# Data set on point defects in crystals that contain zinc, with maximum gap near the Fermi level and change in volume per atom

Listed are 11 point defects in crystals that contain zinc with their maximum gap near the Fermi level and change in volume per atom, as calculated in the unnamed code with PBE.

| crystal | crystal structure | defect | max. gap near the Fermi level (eV) | change in volume (%) |
|---|---|---|---|---|
| MnZn2Te3 | Imm2 | Cl-doped, cell of 36 atoms | 1.23 | 0.1 |
| MgZnSe2 | P3m1 | 25% Ga | 1.03 | 1.0 |
| Zn2SeS | P-4m2 | Cl-doped, cell of 32 atoms | 1.39 | 2.8 |
| Mg3Zn2O5 | R-3m | Cu-doped, cell of 40 atoms | 1.14 | 0.1 |
| ZnCd2S3 | Imm2 | I-doped, cell of 30 atoms | 1.18 | 4.4 |
| MgZn3O4 | Cm | Sn-doped, cell of 32 atoms | 0.47 | 3.2 |
| Zn3CdSeS3 | Cm | Sb-doped, +1.6% biaxial strain in the (001) plane, cell of 32 atoms | 0.59 | 1.2 |
| Mg3Zn5O8 | Cm | Ag-doped, cell of 32 atoms | 0.98 | 1.8 |
| MgZnW2O8 | P2 | N-doped, cell of 24 atoms | 2.23 | 0.9 |
| Mg2ZnO3 | P-3m1 | Cl-doped, cell of 24 atoms | 2.24 | 8.3 |
| Zn2GeSnO6 | R3 | F-doped, cell of 40 atoms | 0.91 | 2.2 |

In maximum gap near the Fermi level, the table spanned 0.47 eV (Sn-doped MgZn3O4) to 2.24 eV (Cl-doped Mg2ZnO3). No clear relation between maximum gap near the Fermi level and change in volume per atom was found in this table. Although N-doped MgZnW2O8 and Cl-doped Mg2ZnO3 were close in maximum gap near the Fermi level (2.23 eV, 2.24 eV), their change in volume per atom was not: 0.9 % for N-doped MgZnW2O8, 8.3 % for Cl-doped Mg2ZnO3.